**Table of density and volume per atom for crystals that contain boron**

For 10 crystals that contain boron, the density and volume per atom below were calculated with r2SCAN using GPAW.

| crystal | structure | density (g/cm³) | volume per atom (Å³) |
|---|---|---|---|
| AlBSb2 | P-4m2 | 5.0 | 23.5 |
| NaBS2 | Pmc2_1 | 1.9 | 21.5 |
| Al3BP4 | P-43m | 2.5 | 18.2 |
| Ga2BP3 | P3m1 | 3.8 | 17.6 |
| Mo5SiB2 | I4/mcm | 8.7 | 12.6 |
| InBC | P6_3/mmc | 6.2 | 12.3 |
| V2W2BC3 | Cm | 11.2 | 9.5 |
| MoB3 | R-3m | 5.8 | 9.1 |
| ReB2 | P6_3/mmc | 12.7 | 9.0 |
| CoB | Pnma | 7.6 | 7.6 |

The volume per atom is largest for AlBSb2 and smallest for CoB, at 23.5 Å³ and 7.6 Å³. Crystals with a larger volume per atom mostly have a lower density. Against this, Mo5SiB2 has a larger volume per atom than MoB3 (12.6 Å³ against 9.1 Å³) but a higher density (8.7 g/cm³ against 5.8 g/cm³). Although Mo5SiB2 has the larger volume per atom, it is the denser of the two because its atoms are heavier on average: 66 u against 32 u for MoB3. Likewise, the volume per atom of AlBSb2 is larger than that of Al3BP4 (23.5 Å³ against 18.2 Å³), while its density is higher (5.0 g/cm³ against 2.5 g/cm³). Compared with Al3BP4, AlBSb2 has a larger volume per atom yet a higher density. The cause is its higher mean atomic mass, 70 u against 27 u.